# Calculated maximum zone-centre phonon frequency without LO shift, mean nearest-neighbour distance, minimum direct gap and static permittivity of crystals that contain aluminium

The table lists 14 crystals that contain aluminium with their maximum zone-centre phonon frequency without LO shift, mean nearest-neighbour distance, minimum direct gap and static permittivity. We calculate all values with r2SCAN in the unnamed code.

| crystal | max. phonon at Γ, no LO shift (cm⁻¹) | mean nearest-neighbour distance (Å) | minimum direct gap (eV) | static relative permittivity |
|---|---|---|---|---|
| AlAgSe2 (P6_3/mmc) | 391.71 | 2.4923 | 1.490 | 10.0 |
| Al3InAs4 (P-43m) | 367.96 | 2.4869 | 1.881 | 11.2 |
| AlIn3P4 (P-43m) | 393.87 | 2.4524 | 1.687 | 11.7 |
| Al4AsP3 (R3m) | 465.18 | 2.3805 | 2.628 | 9.7 |
| AlAgS2 (P6_3/mmc) | 493.97 | 2.3724 | 2.257 | 9.4 |
| AlP (zinc blende) | 439.41 | 2.3723 | 3.908 | 9.5 |
| LaAlO3 (R-3c) | 767.52 | 2.0271 | 4.442 | 26.8 |
| AlN (rock salt) | 466.80 | 2.0189 | 6.530 | 17.9 |
| AlAgO2 (P6_3/mmc) | 807.05 | 1.9655 | 2.998 | 10.0 |
| Sc2AlGaN4 (I-4) | 656.88 | 1.9630 | 3.327 | 11.1 |
| Al4C3 (R-3m) | 883.51 | 1.9625 | 2.402 | 15.9 |
| ZnAlGaO4 (R3m) | 751.40 | 1.9225 | 2.525 | 13.2 |
| AlN (wurtzite) | 740.12 | 1.8880 | 4.880 | 8.2 |
| Al2O3 (R-3c) | 758.24 | 1.8559 | 7.137 | 9.9 |

The static permittivity ranges from 8.2 for AlN (wurtzite) to 26.8 for LaAlO3. In this table the maximum zone-centre phonon frequency without LO shift and the static permittivity show no clear relation. Go down the group in the series AlAgO2 10.0, AlAgS2 9.4, AlAgSe2 10.0. The static permittivity goes up and down. The maximum zone-centre phonon frequency without LO shift of Al4AsP3 is 465.18 cm⁻¹. The maximum zone-centre phonon frequency without LO shift of AlN (rock salt) is 466.80 cm⁻¹, nearly the same. Yet the static permittivity is 9.7 for Al4AsP3 and 17.9 for AlN (rock salt).